For 14 point defects in crystals that contain silicon, the gap between filled and empty levels and defect formation energy were calculated with r2SCAN in the unnamed code. The results are given below.

```
crystal     crystal structure                                                       defect  gap between filled and empty levels (eV)  defect formation energy (eV)
Si2Sn                    C2/m  Sn-on-Si antisite (next to 3 Si and 1 Sn), cell of 36 atoms                                       0.5                          0.33
Si7Ge4Sn                   Cm                            Si interstitial, cell of 25 atoms                                       0.0                          3.96
Ge2SiN4                    Cc                    N vacancy (site 2 of 4), cell of 27 atoms                                       0.4                          3.57
Lu2Si2O7             P4_12_12                                 Si vacancy, cell of 43 atoms                                       1.5                         13.57
Si9Sn                     R3m            Sn-on-Si antisite (site 9 of 9), cell of 30 atoms                                       0.1                         −0.31
GaCuSiSe4                 I-4                                 Cu vacancy, cell of 34 atoms                                       0.0                          0.93
Si7Ge8Sn                F-43m            Ge-on-Si antisite (site 1 of 2), cell of 32 atoms                                       0.6                         −0.02
ZrSiC2                   P3m1          C vacancy (next to 1 Si and 3 Zr), cell of 31 atoms                                       0.0                          1.45
MgCdSiSnO6                 R3                          Cd-on-Sn antisite, cell of 70 atoms                                       0.4                          4.81
Si5GeN8                   I-4            Ge-on-Si antisite (site 1 of 2), cell of 56 atoms                                       4.3                          2.59
SnSiO4                P-42_1m          O vacancy (next to 2 Si and 1 Sn), cell of 23 atoms                                       2.4                          4.63
SiGeO4                 C222_1                            Si interstitial, cell of 25 atoms                                       2.9                          3.13
Si3N4                  P6_3/m                            Li interstitial, cell of 43 atoms                                       0.0                          2.61
TiSiN2O                    Cc                          Si-on-Ti antisite, cell of 40 atoms                                       2.8                          0.74
```

Averaged over the 5 crystals that contain oxygen, the gap between filled and empty levels is 2.0 eV. For the rest of the table the mean is 0.7 eV. No consistent trend links the gap between filled and empty levels to the defect formation energy across these crystals. Defect energies are given for neutral defects, with atoms exchanged with the pure elements.